# The volume per atom, formation energy and Poisson's ratio of crystals of space group Pm-3m

I ran LDA calculations in GPAW for 9 crystals of space group Pm-3m, and the table below gives the volume per atom, formation energy and Poisson's ratio that came out of them. The mean atomic mass is listed only for reference, since it follows from the formula rather than from the calculations.

```
crystal,volume per atom (Å³),formation energy (eV/atom),mean atomic mass (u),Poisson's ratio
Hg3PbF8,14.134,-1.86,80,0.404
Sc4SbAs3,20.370,-1.31,66,0.256
Y4PS3,20.193,-2.20,60,0.259
TiIn3N4,11.582,-0.29,56,0.300
Mg3PbS4,19.403,-1.21,51,0.248
Ti3InN4,9.947,-1.35,39,0.259
Ca3ZnO4,12.241,-2.81,31,0.243
CeB6,9.549,-0.50,29,0.222
LaB6,9.831,-0.57,29,0.198
```

The mean atomic mass and the Poisson's ratio broadly go together here, so that a higher mean atomic mass usually comes with a higher Poisson's ratio. Sc4SbAs3 and TiIn3N4 go against the trend. With a mean atomic mass of 66 u, Sc4SbAs3 lies above TiIn3N4 at 56 u, while its Poisson's ratio is lower, at 0.256 against 0.300. The Poisson's ratio ranges from 0.198 for LaB6 up to 0.404 for Hg3PbF8.